**Mean nearest-neighbour distance, formation energy and density of states near the Fermi level for a set of crystals that contain antimony**

This table collects calculated mean nearest-neighbour distance, formation energy and density of states near the Fermi level for 12 crystals that contain antimony. The calculations were carried out in VASP 6.6.1 with r2SCAN+rVV10. The column for mean atomic mass follows from the formula alone and did not need any calculation.

<table>
<tr><th>crystal</th><th>structure</th><th>mean nearest-neighbour distance (Å)</th><th>formation energy (eV/atom)</th><th>mean atomic mass (u)</th><th>DOS within 0.2 eV of the Fermi level (states/eV per atom)</th></tr>
<tr><td>In2BiSb</td><td>P4mm</td><td>3.0206</td><td>−0.0266</td><td>140.1</td><td>0.20</td></tr>
<tr><td>AlB3Sb2N2</td><td>P3m1</td><td>1.9814</td><td>0.2779</td><td>41.4</td><td>0.20</td></tr>
<tr><td>MgHfSb2</td><td>R-3m</td><td>2.9242</td><td>−0.4414</td><td>111.6</td><td>0.24</td></tr>
<tr><td>InGe2SbTe5</td><td>P3m1</td><td>2.9455</td><td>−0.1532</td><td>113.3</td><td>0.28</td></tr>
<tr><td>CaZnGeSb2</td><td>P-6m2</td><td>2.7819</td><td>−0.2861</td><td>84.3</td><td>0.30</td></tr>
<tr><td>AlSbAsP</td><td>R3m</td><td>2.3722</td><td>0.1054</td><td>63.7</td><td>0.32</td></tr>
<tr><td>Na4PtRuSb4</td><td>C2/m</td><td>2.8287</td><td>−0.3182</td><td>87.5</td><td>0.35</td></tr>
<tr><td>GeSb2S4</td><td>R-3m</td><td>2.5217</td><td>−0.1250</td><td>63.5</td><td>0.36</td></tr>
<tr><td>BiSb</td><td>P4/mmm</td><td>3.1551</td><td>0.0878</td><td>165.4</td><td>0.51</td></tr>
<tr><td>InAuSb2</td><td>P3m1</td><td>2.7019</td><td>0.0662</td><td>138.8</td><td>0.51</td></tr>
<tr><td>Ta3Sb2</td><td>R-3m</td><td>2.8641</td><td>−0.0801</td><td>157.3</td><td>0.54</td></tr>
<tr><td>V3Sb2</td><td>R-3m</td><td>2.6528</td><td>−0.2135</td><td>79.3</td><td>0.80</td></tr>
</table>

I could not find a clear connection between the mean atomic mass and the density of states near the Fermi level in these results.